### Table of heat capacity at 300 K, band gap and elastic constant C11 for crystals that contain beryllium

For 13 crystals that contain beryllium, the heat capacity at 300 K, band gap and elastic constant C11 were calculated with PBEsol, using Quantum ESPRESSO 7.5, and are given below. No calculation was needed for the mean atomic mass, which followed from the formula.

| crystal | isobaric heat capacity at 300 K (J/(K·mol of atoms)) | band gap (eV) | C11 (GPa) | mean atomic mass (u) |
|---|---|---|---|---|
| BeRh (CsCl type) | 21.2 | 0.0 | 406.6 | 56.0 |
| Be5Pd (F-43m) | 17.5 | 0.0 | 353.1 | 25.2 |
| Be5Co (F-43m) | 17.2 | 0.0 | 329.6 | 17.3 |
| BeCu (CsCl type) | 21.0 | 0.0 | 303.3 | 36.3 |
| BeNi (CsCl type) | 19.9 | 0.0 | 271.9 | 33.9 |
| Be2B (antifluorite) | 15.5 | 0.0 | 270.2 | 9.6 |
| BePd (CsCl type) | 21.8 | 0.0 | 264.4 | 57.7 |
| LiBeP (P4/nmm) | 20.3 | 1.1 | 180.4 | 15.6 |
| ZnBeS2 (P-4m2) | 20.6 | 2.9 | 157.6 | 34.6 |
| ZnBeS2 (P3m1) | 20.7 | 2.9 | 142.6 | 34.6 |
| BeSO4 (I-4) | 14.3 | 7.1 | 80.8 | 17.5 |
| BeF2 (P3_121) | 17.1 | 8.3 | 42.4 | 15.7 |
| BeCl2 (P3_121) | 21.0 | 6.5 | 31.3 | 26.6 |

The heat capacity at 300 K ranged from 14.3 J/(K·mol of atoms) for BeSO4 to 21.8 J/(K·mol of atoms) for BePd. In most cases, a higher heat capacity at 300 K went with a higher mean atomic mass. LiBeP and BeSO4 went against this. With a heat capacity at 300 K of 20.3 J/(K·mol of atoms), LiBeP exceeded BeSO4, at 14.3 J/(K·mol of atoms), yet the mean atomic mass of LiBeP was 15.6 u and thus lower than the 17.5 u of BeSO4. For BeRh the heat capacity at 300 K was 21.2 J/(K·mol of atoms) and the mean atomic mass 56.0 u. For BeCu the heat capacity at 300 K was almost the same, 21.0 J/(K·mol of atoms), while the mean atomic mass was clearly different, 36.3 u.

With PBEsol, calculated band gaps usually come out smaller than measured values.